**Calculated values: formation energy and volume per atom of crystals of space group R3m that contain phosphorus**

The table lists the calculated formation energy and volume per atom of 10 crystals of space group R3m that contain phosphorus, obtained with PBE+D3(BJ) in Quantum ESPRESSO 7.5. The column of mean atomic mass comes from the formula, not from the calculations.

| crystal | formation energy (eV/atom) | volume per atom (Å³) | mean atomic mass (u) |
|---|---|---|---|
| SnBi2P2I2 | -0.101 | 28.5 | 122 |
| In2AsP | -0.171 | 27.1 | 84 |
| SiPbP2 | 0.084 | 25.4 | 74 |
| GeSnP2 | 0.082 | 26.2 | 63 |
| CdGeP2 | 0.067 | 22.8 | 62 |
| Zn2PBr | -0.413 | 23.1 | 60 |
| InBPN | -0.197 | 13.8 | 43 |
| Al2PBr | -0.232 | 25.6 | 41 |
| Al2PN | -0.687 | 14.9 | 25 |
| Al2B2PN3 | -0.616 | 9.6 | 19 |

Where the mean atomic mass is higher, the volume per atom is mostly larger as well. Compared with Al2PBr, CdGeP2 has the higher mean atomic mass (62 u against 41 u), yet its volume per atom is smaller, at 22.8 Å³ against 25.6 Å³. The mean volume per atom is 12.8 Å³ for the 3 crystals that contain nitrogen and 25.5 Å³ for the others.